**The density of states near the Fermi level, surface energy and mean nearest-neighbour distance of films that contain cobalt**

Using VASP at the PBE level, we have calculated the density of states near the Fermi level, surface energy and mean nearest-neighbour distance of 9 films that contain cobalt, and the table below sets them side by side.

| crystal | crystal structure | film | DOS within 0.2 eV of the Fermi level (states/eV per atom) | surface energy (J/m²) | mean nearest-neighbour distance (Å) |
|---|---|---|---|---|---|
| CoSbO4(100) | I-4m2 | 7.8 Å | 0.4 | 0.81 | 1.9152 |
| CoCuSi2(100) | Pmn2_1 | 5.1 Å | 0.5 | 1.61 | 2.2514 |
| CoNiAs2(11-20) | P-3m1 | 7.2 Å | 0.6 | 0.99 | 2.3246 |
| ScHfCo2(110) | Heusler | 8.9 Å | 0.7 | 1.72 | 2.5938 |
| MnFe2Co2(001) | C2/m | 13.6 Å | 1.0 | 2.51 | 2.4194 |
| Fe2CoAu(110) | Pmmm | 4.3 Å | 1.1 | 1.46 | 2.4347 |
| VCo2Sn(110) | Heusler | 6.4 Å | 1.2 | 1.59 | 2.5174 |
| CoNiMo2(110) | Pmmm | 4.3 Å | 1.3 | 2.34 | 2.4790 |
| CoPt(110) | P4/mmm | 9.5 Å | 1.4 | 2.15 | 2.6072 |

In the table, CoPt(110) has the highest density of states near the Fermi level and CoSbO4(100) the lowest, with values of 1.4 states/eV per atom and 0.4 states/eV per atom respectively. The table suggests that the density of states near the Fermi level generally follows the mean nearest-neighbour distance: crystals whose mean nearest-neighbour distance is larger mostly have a density of states near the Fermi level that is higher too. The tendency does not hold for ScHfCo2(110) and Fe2CoAu(110). With a larger mean nearest-neighbour distance (2.5938 Å against 2.4347 Å), ScHfCo2(110) still has a lower density of states near the Fermi level (0.7 states/eV per atom against 1.1 states/eV per atom). The crystals ScHfCo2(110) and CoPt(110) have nearly the same mean nearest-neighbour distance, 2.5938 Å and 2.6072 Å, yet their density of states near the Fermi level differs clearly, at 0.7 states/eV per atom for ScHfCo2(110) and 1.4 states/eV per atom for CoPt(110).